**Table of work function and density of states near the Fermi level for films with (110) faces**

The work function and density of states near the Fermi level of 10 films with (110) faces are collected here. Each value is the result of a calculation with rev-vdW-DF2 in CP2K. Before these calculations, the structures had been relaxed with PBE.

```
crystal          crystal structure    film  work function (eV)  DOS within 0.2 eV of the Fermi level (states/eV per atom)
Hf3CN2(110)                 I4/mmm   9.2 Å                2.89                                                      0.195
ZrN(110)                 rock salt  11.4 Å                3.12                                                      0.426
TiNb2CN2(110)                 I4mm   4.4 Å                3.56                                                      0.587
Mg2ZnPd(110)               Heusler   9.1 Å                3.98                                                      0.502
ZrTiSi2Ge2(110)               F222  11.0 Å                4.09                                                      0.503
TiNbSi4(110)                  F222   6.3 Å                4.48                                                      0.607
TiWSi4(110)                   F222   6.1 Å                4.51                                                      0.631
ReMoTe2S2(110)                Imm2   5.1 Å                4.75                                                      0.414
WMoSi4(110)                   Cmme   3.9 Å                5.05                                                      0.623
PdPt(110)                 I4_1/amd   9.8 Å                5.26                                                      2.097
```

Crystals with a higher density of states near the Fermi level tend to have a larger work function as well. TiNb2CN2(110) and ReMoTe2S2(110) go against this. Although TiNb2CN2(110) has the higher density of states near the Fermi level of the two (0.587 states/eV per atom and 0.414 states/eV per atom), its work function of 3.56 eV is smaller than the 4.75 eV of ReMoTe2S2(110). PdPt(110) has the highest density of states near the Fermi level in the table, 2.097 states/eV per atom. The lowest density of states near the Fermi level belongs to Hf3CN2(110), at 0.195 states/eV per atom.